### Calculated minimum direct gap and effective hole mass of crystals that contain cadmium

For 13 crystals that contain cadmium, the minimum direct gap and effective hole mass were calculated with LDA using GPAW. The results are given in the table below. Prior to these calculations, the structures were relaxed with PBE. The mean atomic mass was not calculated but followed directly from the formula of each crystal.

| crystal | structure | mean atomic mass (u) | minimum direct gap (eV) | hole mass (mₑ) |
|---|---|---|---|---|
| Ga2CdTe4 | I-4 | 109 | 0.87 | 0.192 |
| ZnCd2Se2S | I-4m2 | 80 | 0.50 | 0.147 |
| ZnCd4HgS6 | Cm | 76 | 0.55 | 0.193 |
| BeCd2Se2S | I-4m2 | 71 | 0.95 | 0.245 |
| CdPbTeSe | P3m1 | 132 | 1.15 | 0.524 |
| ZnCdSn2O6 | R3 | 51 | 0.99 | 2.722 |
| Zn3CdSe2S2 | P3m1 | 66 | 0.46 | 0.261 |
| CdTe | wurtzite | 120 | 0.36 | 0.110 |
| MgCd2Se2S | I-4m2 | 73 | 1.01 | 0.271 |
| Cd2As2O7 | C2/m | 44 | 1.74 | 1.644 |
| MgZn2CdO4 | Amm2 | 41 | 0.64 | 0.473 |
| CdPbTeS | R3m | 120 | 1.30 | 0.710 |
| CdPb2Cl6 | I4/mmm | 82 | 2.08 | 2.017 |

A tendency was seen for the effective hole mass to be larger in crystals with a larger minimum direct gap. For Ga2CdTe4 and Zn3CdSe2S2, the relation was reversed: Ga2CdTe4 had the larger minimum direct gap (0.87 eV, compared with 0.46 eV), yet its effective hole mass (0.192 mₑ) was smaller than that of Zn3CdSe2S2 (0.261 mₑ). For the 3 crystals that contain oxygen, the effective hole mass averaged 1.613 mₑ. The other crystals averaged 0.467 mₑ. Among these crystals, the effective hole mass reached its maximum of 2.722 mₑ for ZnCdSn2O6 and its minimum of 0.110 mₑ for CdTe.

These results do not indicate whether every crystal can be made. Some of the structures exist only as theoretical proposals.